## Crystals that contain oxygen: formation energy, effective electron mass and band gap

In this example, 16 crystals that contain oxygen are compared. Their formation energy, effective electron mass and band gap were calculated with PBE, using GPAW 26.7.0.

```
crystal,structure,formation energy (eV/atom),electron mass (mₑ),band gap (eV)
TiGe3O8,Cmmm,-1.45,0.200,0.306
MgZnSnO4,Pmc2_1,-1.84,0.253,1.784
ScTaPb2O6,Fm-3m,-2.33,0.279,2.567
ZnSnO3,Ibam,-1.33,0.290,1.444
ZnSiO3,C2/m,-2.00,0.315,2.673
LaAl2BiO6,R32,-2.63,0.330,2.641
SiSnN2O,Cc,-0.85,0.395,2.213
Hf3SnO8,Pmm2,-2.93,0.455,2.662
CaZrSO2,P4/mmm,-2.62,0.462,1.943
Si2GeSnO8,R3m,-1.97,0.511,3.019
MgHfO3,Cmce,-3.07,0.552,3.276
BaSrZrTiO6,Pm,-3.17,0.693,2.300
LuMgScO4,I4mm,-2.88,0.810,2.654
MgHfTiPbO6,R3m,-2.53,1.029,2.732
BaSc2TiO6,R32,-3.02,1.052,2.077
ZrHf3O8,P1,-3.44,1.971,4.070
```

A larger effective electron mass mostly goes with a lower formation energy in this table, but not in every case. The trend does not hold everywhere. Compared with ScTaPb2O6, SiSnN2O has a larger effective electron mass (0.395 mₑ against 0.279 mₑ), but its formation energy is higher (-0.85 eV/atom against -2.33 eV/atom).

The highest formation energy in the table is found for SiSnN2O (-0.85 eV/atom), and the lowest formation energy for ZrHf3O8 (-3.44 eV/atom). When the mean formation energy is taken separately, -1.61 eV/atom is obtained for the 3 crystals that contain silicon and -2.56 eV/atom for the others.